**Results for crystals of space group R-3: volume per atom and density**

Every value in the table below is a calculated one: VASP was used with PBEsol to obtain the volume per atom and density of 13 crystals of space group R-3.

<table>
<tr><th>crystal</th><th>volume per atom (Å³)</th><th>density (g/cm³)</th></tr>
<tr><td>Ni3PtAs8</td><td>16.1</td><td>8.32</td></tr>
<tr><td>ZrSn3O8</td><td>11.3</td><td>7.05</td></tr>
<tr><td>Li2NbBiO6</td><td>11.2</td><td>6.09</td></tr>
<tr><td>Li2TaNbO6</td><td>10.6</td><td>6.03</td></tr>
<tr><td>CuBiC2O6</td><td>11.4</td><td>5.72</td></tr>
<tr><td>Ba2Zr2Ti3O12</td><td>12.6</td><td>5.51</td></tr>
<tr><td>RbSn2N3O12</td><td>11.1</td><td>4.63</td></tr>
<tr><td>Li8WO6</td><td>8.5</td><td>4.37</td></tr>
<tr><td>TiZnF6</td><td>13.4</td><td>3.51</td></tr>
<tr><td>MgMnC2O6</td><td>9.7</td><td>3.42</td></tr>
<tr><td>MgGeS3</td><td>18.8</td><td>3.41</td></tr>
<tr><td>SeICl</td><td>39.9</td><td>3.35</td></tr>
<tr><td>Li3AlH6</td><td>8.5</td><td>1.05</td></tr>
</table>

If you compare the density with the volume per atom crystal by crystal, no clear trend appears. To obtain a density, we divide the mean atomic mass by the volume per atom. For a mass in u and a volume in Å³, a factor of 1.6605 converts the result to g/cm³.